## Density and mean nearest-neighbour distance of crystals of space group P3m1

The density and mean nearest-neighbour distance given below for 13 crystals of space group P3m1 come from calculations with PBE+D3(BJ) in VASP 6.6.1.

| crystal | density (g/cm³) | mean nearest-neighbour distance (Å) |
|---|---|---|
| GaAlP2 | 3.3 | 2.36 |
| Hf3V2Te2Se8 | 7.4 | 2.63 |
| Cu2PBr | 5.3 | 2.33 |
| ZrPtSe2S2 | 6.4 | 2.54 |
| MoSnTe2Se2 | 7.0 | 2.74 |
| Ti4TeSe3S4 | 4.7 | 2.51 |
| HfMoTe2S2 | 7.3 | 2.58 |
| SrHg2SnO5 | 9.0 | 2.34 |
| Sn4Se7S | 6.1 | 2.79 |
| ZrHfSnS6 | 4.9 | 2.56 |
| InB3As2N6 | 4.3 | 1.78 |
| InAuAsBr | 6.4 | 2.64 |
| Ta2SeO3 | 9.5 | 2.18 |

Sn4Se7S stands out with the largest mean nearest-neighbour distance, 2.79 Å, whereas the smallest value, 1.78 Å, is found for InB3As2N6. The mean nearest-neighbour distance does not follow the density in any evident way here.